Computed distance to the site's neighbours and change in volume per atom of selected aluminium-doped crystals

The following table summarises distance to the site's neighbours and change in volume per atom for 11 aluminium-doped crystals. The values were computed in MACE 0.3.16 at the MACE-MPA-0 level.

| crystal | crystal structure | defect | mean distance to neighbours (Å) | change in volume (%) |
|---|---|---|---|---|
| SnTe | Immm | Al-doped, −2% biaxial strain in the (110) plane, cell of 32 atoms | 2.99 | -0.792 |
| Ru | hcp | Al-doped, cell of 36 atoms | 2.72 | 0.100 |
| HgTe | zinc blende | Al-doped, cell of 32 atoms | 2.69 | 0.225 |
| Fe | hcp | Al-doped, cell of 36 atoms | 2.50 | 4.089 |
| Ge | P6_3/mmc | Al-doped, cell of 32 atoms | 2.48 | 0.192 |
| ZnCdSeS | P3m1 | Al-doped, cell of 32 atoms | 2.40 | -1.981 |
| K4ZnAs2 | R-3m | Al-doped, cell of 28 atoms | 2.31 | 0.985 |
| MgHgS2 | P-4m2 | Al-doped, cell of 32 atoms | 2.30 | -1.903 |
| ZnS | R3m | Al-doped, cell of 40 atoms | 2.30 | -0.454 |
| Mg3ZnO4 | Pm-3m | Al-doped, cell of 32 atoms | 1.97 | 0.235 |
| Zr2HfSiO8 | I-4 | Al-doped, cell of 48 atoms | 1.81 | 1.981 |

For Al-doped Fe, a change in volume per atom of 4.089 % is obtained, the largest in the table. The smallest, -1.981 %, is obtained for Al-doped ZnCdSeS. The distance to the site's neighbours and the change in volume per atom do not appear to be related in any clear way here. Among the 3 crystals that contain sulfur, the change in volume per atom averages -1.446 %, against 0.877 % among the others.